### Calculated change in volume per atom, maximum gap near the Fermi level and distance to the site's neighbours for point defects in crystals that contain zinc

The following table contains calculated values: the change in volume per atom, maximum gap near the Fermi level and distance to the site's neighbours of 20 point defects in crystals that contain zinc, obtained with r2SCAN in VASP 6.6.1.

| crystal | crystal structure | defect | change in volume (%) | max. gap near the Fermi level (eV) | mean distance to neighbours (Å) |
|---|---|---|---|---|---|
| Zn2BeHg3S6 | Cm | 16.7% I | 9.82 | 0.3 | 3.00 |
| Zn4Cd4Te5Se3 | Pm | 25% Ga | -0.41 | 0.3 | 2.77 |
| Zn5Te2Se2S | Imm2 | 20% Ga | 2.16 | 0.3 | 2.48 |
| ZnCu2GeS4 | Pmn2_1 | 25% Ga | 1.10 | 0.5 | 2.30 |
| MgZn2CdO4 | R3m | In-doped, cell of 32 atoms | 0.30 | 0.7 | 2.09 |
| ZnS | P6_3mc | 12.5% F | -2.28 | 0.8 | 2.21 |
| Zn3TeSeS | Imm2 | In-doped, cell of 30 atoms | 2.54 | 0.9 | 2.70 |
| Mg7ZnO8 | P2/m | 12.5% Cl | 19.20 | 1.0 | 2.68 |
| MgZn2CdS4 | P3m1 | 25% P | -0.64 | 1.0 | 2.49 |
| ZnGeN2 | R-3m | Mg-doped, cell of 28 atoms | -0.16 | 1.4 | 2.21 |
| ZnGeO3 | R3c | 12.5% Bi | 4.70 | 1.6 | 2.24 |
| ZnO | zinc blende | 6.25% H | 0.42 | 1.7 | 2.02 |
| MgZn2O3 | P3m1 | Li-doped, cell of 36 atoms | -0.88 | 1.9 | 1.99 |
| ZnSnO3 | R3c | Ge-doped, cell of 40 atoms | -1.89 | 2.0 | 1.94 |
| Zn2SeS | P-4m2 | Al-doped, cell of 32 atoms | 1.43 | 2.1 | 2.30 |
| ZnGaPS | R3m | N-doped, cell of 28 atoms | -3.52 | 2.1 | 1.97 |
| ScZnInO4 | R3m | Al-doped, cell of 28 atoms | -0.18 | 2.5 | 1.82 |
| ZnI2O6 | P2_1 | 12.5% Si | -3.45 | 2.9 | 1.62 |
| Zn2Al3GaO8 | R-3m | In-doped, cell of 28 atoms | 3.91 | 3.4 | 2.09 |
| ZnSiO3 | R-3 | B-doped, cell of 40 atoms | 0.01 | 4.0 | 2.05 |

A tendency can be seen in the table: a larger distance to the site's neighbours mostly comes with a smaller maximum gap near the Fermi level. Al-doped Zn2SeS and In-doped MgZn2CdO4 form an exception: with distance to the site's neighbours values of 2.30 Å and 2.09 Å, the maximum gap near the Fermi level of Al-doped Zn2SeS (2.1 eV) is larger than that of In-doped MgZn2CdO4 (0.7 eV). Of the crystals listed, Zn2BeHg3S6 with 16.7% I has the largest distance to the site's neighbours, 3.00 Å, and ZnI2O6 with 12.5% Si the smallest, 1.62 Å.